Collected below are the density of states near the Fermi level and Fermi velocity of 9 crystals of the CsCl type, obtained from LDA calculations carried out with Elk. Geometries were taken from an earlier relaxation with PBEsol. The mean atomic mass is not a calculated result. It follows directly from the chemical formula.

```
crystal  DOS within 0.2 eV of the Fermi level (states/eV per atom)  mean atomic mass (u)  mean Fermi velocity (×10⁵ m/s)
ScPt                                                          0.64                   120                            6.86
CaTl                                                          0.48                   122                            9.12
YAg                                                           0.66                    98                            5.42
BaLi                                                          1.34                    72                            3.94
VFe                                                           1.48                    53                            2.60
YZn                                                           1.17                    77                            2.86
TaNb                                                          1.45                   137                            5.43
BaCd                                                          0.71                   125                            6.34
SrHg                                                          0.64                   144                            6.25
```

Where the density of states near the Fermi level is higher, the Fermi velocity is usually lower. A comparison of TaNb with YZn runs the other way. With 1.45 states/eV per atom against 1.17 states/eV per atom, the density of states near the Fermi level of TaNb is higher, while its Fermi velocity, 5.43 ×10⁵ m/s against 2.86 ×10⁵ m/s, is higher. At the upper end of the density of states near the Fermi level values stands VFe with 1.48 states/eV per atom. The lower end is held by CaTl, with 0.48 states/eV per atom.